## Volume per atom, density, elastic constant C44 and band gap of crystals of space group R-3

The volume per atom, density, elastic constant C44 and band gap given here for 8 crystals of space group R-3 were obtained by calculation, with PBE as the method and VASP as the code.

| crystal | volume per atom (Å³) | density (g/cm³) | C44 (GPa) | band gap (eV) |
|---|---|---|---|---|
| Li2MgC2O6 | 9.66 | 2.47 | 0.78 | 4.56 |
| BaTiAl2O6 | 13.87 | 4.01 | 22.54 | 3.22 |
| MgTiB2O6 | 9.38 | 3.36 | 62.84 | 2.84 |
| ZnSiCl6 | 21.54 | 2.95 | 14.25 | 2.21 |
| ZnSnCl6 | 24.46 | 3.37 | 15.96 | 1.73 |
| ZnGeCl6 | 22.70 | 3.21 | 14.77 | 1.43 |
| SiSn3O8 | 10.44 | 6.79 | 89.45 | 0.99 |
| ZnPbCl6 | 25.82 | 3.90 | 15.67 | 0.80 |

As a broad tendency, the crystals with a higher density are also the ones with a higher elastic constant C44, though not in every case. Not every pair fits the tendency. The density of ZnPbCl6 (3.90 g/cm³) is higher than that of MgTiB2O6 (3.36 g/cm³), but the elastic constant C44 of ZnPbCl6, 15.67 GPa, is lower than the 62.84 GPa found for MgTiB2O6. If the crystals that contain chlorine are taken separately, their 4 values of elastic constant C44 average 15.16 GPa, whereas the others average 43.90 GPa.

With PBE, the calculated volumes are usually a little larger than measured, so the densities are a little too low.